## Lattice parameter a, Young's modulus and elastic constant C13 across crystals of space group R3m that contain phosphorus

Here we turn to 16 crystals of space group R3m that contain phosphorus. Their lattice parameter a, Young's modulus and elastic constant C13, as calculated with PET-MAD-S 1.6+D3(BJ) in UPET, are listed in the table that follows.

```
crystal     a (Å)  Young's modulus (GPa)  C13 (GPa)
In7Sb4P3    4.395                     60         32
CdHgPCl     4.268                     27         13
In8As5P3    4.238                     68         37
In5As3P2    4.235                     68         38
Al7Sb4P3    4.125                     85         35
Ga3In2As4P  4.083                     88         33
AlGaSbP     4.069                     91         34
LuAgPF      4.061                    105         58
Al5Sb2P3    4.034                     94         37
Ga5SbAs2P2  3.984                    101         33
Al8As5P3    3.942                    108         37
AgBiPCl     3.926                     22         45
Ga5AsP4     3.862                    120         36
AlGa4P5     3.838                    124         38
ZnAlPS      3.829                    107         42
GaBP2       3.500                    200         53
```

In the table, GaBP2 has the highest Young's modulus and AgBiPCl the lowest, with values of 200 GPa and 22 GPa respectively. On the whole, crystals with a larger lattice parameter a tend to have a lower Young's modulus, although the trend is not without exceptions. Looking closely, Ga3In2As4P and AgBiPCl do not fit the pattern. The lattice parameter a is 4.083 Å for Ga3In2As4P and 3.926 Å for AgBiPCl, while the Young's modulus is 88 GPa for Ga3In2As4P and 22 GPa for AgBiPCl, so the Young's modulus of Ga3In2As4P is higher. A similar lattice parameter a does not guarantee a similar Young's modulus. For Al8As5P3 and AgBiPCl the lattice parameter a is 3.942 Å and 3.926 Å, but the Young's modulus is 108 GPa and 22 GPa.

Calculations of this type leave open whether all the crystals listed can be made, and some of them have so far existed only on paper.